For 10 crystals that contain calcium, the table gives the minimum optical phonon frequency and maximum zone-centre phonon frequency without LO shift as calculated with PET-OMat-S in UPET.

| crystal | min. optical phonon at Γ (cm⁻¹) | max. phonon at Γ, no LO shift (cm⁻¹) |
|---|---|---|
| Ca3Ag3Sb2P (P-6) | 55.40 | 218.01 |
| CsRbCa2Cl6 (P4/mmm) | 13.95 | 249.78 |
| CaSi2 (P4_132) | 70.12 | 438.77 |
| SrCaTiFeO6 (F-43m) | −149.84 | 787.39 |
| CaHfN2 (I4_1/amd) | −205.41 | 533.31 |
| Ca3VPO7 (I4mm) | −500.62 | 901.71 |
| Ba2Ca5 (C2/m) | 35.31 | 141.22 |
| CaAl2 (I4/mmm) | 163.46 | 271.72 |
| Ca2ZnPt (Amm2) | 86.57 | 202.03 |
| CaPI (Fmmm) | −62.02 | 543.67 |

As a rule, where the maximum zone-centre phonon frequency without LO shift is higher, the minimum optical phonon frequency is lower. The tendency does not hold for CaAl2 and Ba2Ca5. With 271.72 cm⁻¹ against 141.22 cm⁻¹, CaAl2 has the higher maximum zone-centre phonon frequency without LO shift, yet its minimum optical phonon frequency (163.46 cm⁻¹) is higher than that of Ba2Ca5 (35.31 cm⁻¹). For the 3 crystals that contain phosphorus, the mean minimum optical phonon frequency is −169.08 cm⁻¹. For all others it is 2.02 cm⁻¹. The table places CaAl2 at one end of the minimum optical phonon frequency range, with 163.46 cm⁻¹, and Ca3VPO7 at the other, with −500.62 cm⁻¹. We list imaginary phonon frequencies as negative numbers here. Any negative entry shows that the structure is unstable in this form. These results say nothing about whether every crystal here can actually be made. Some exist only on paper.